## Values of density and mean nearest-neighbour distance in crystals of space group Cm

Using CP2K 2026.2 and optB88-vdW, we obtained the density and mean nearest-neighbour distance of 13 crystals of space group Cm, listed in the table that follows. The mean atomic mass is not produced by the calculations but is fixed by the formula.

| crystal | density (g/cm³) | mean nearest-neighbour distance (Å) | mean atomic mass (u) |
|---|---|---|---|
| Bi3SbTe2Se2S2 | 6.5 | 2.912 | 122.6 |
| Bi3SbSe4S2 | 6.5 | 2.868 | 112.9 |
| Hf4TeSe2S5 | 6.6 | 2.594 | 96.7 |
| In8SbAs6P | 5.2 | 2.673 | 95.1 |
| HfSnSe2S2 | 5.6 | 2.605 | 86.5 |
| Ge7Sn3 | 5.1 | 2.577 | 86.5 |
| Al3GaIn2As6 | 4.5 | 2.512 | 69.2 |
| Ga5Sb2PN2 | 5.4 | 2.201 | 65.1 |
| Ca2As5P | 4.3 | 2.567 | 60.7 |
| Si3Ge5 | 4.1 | 2.420 | 55.9 |
| Zn4SeS3 | 4.3 | 2.380 | 54.6 |
| YAlGaN3 | 4.8 | 1.978 | 37.9 |
| Si5C3 | 2.9 | 1.954 | 22.1 |

The mean atomic mass and the mean nearest-neighbour distance largely go together in this set: a higher mean atomic mass usually comes with a larger mean nearest-neighbour distance. Ga5Sb2PN2 and Si3Ge5 run against this pattern. Ga5Sb2PN2 has the higher mean atomic mass (65.1 u vs. 55.9 u), and still its mean nearest-neighbour distance, 2.201 Å, is smaller than the 2.420 Å found for Si3Ge5. Bi3SbTe2Se2S2 has the largest mean nearest-neighbour distance in the table, at 2.912 Å, and Si5C3 has the smallest mean nearest-neighbour distance, at 1.954 Å.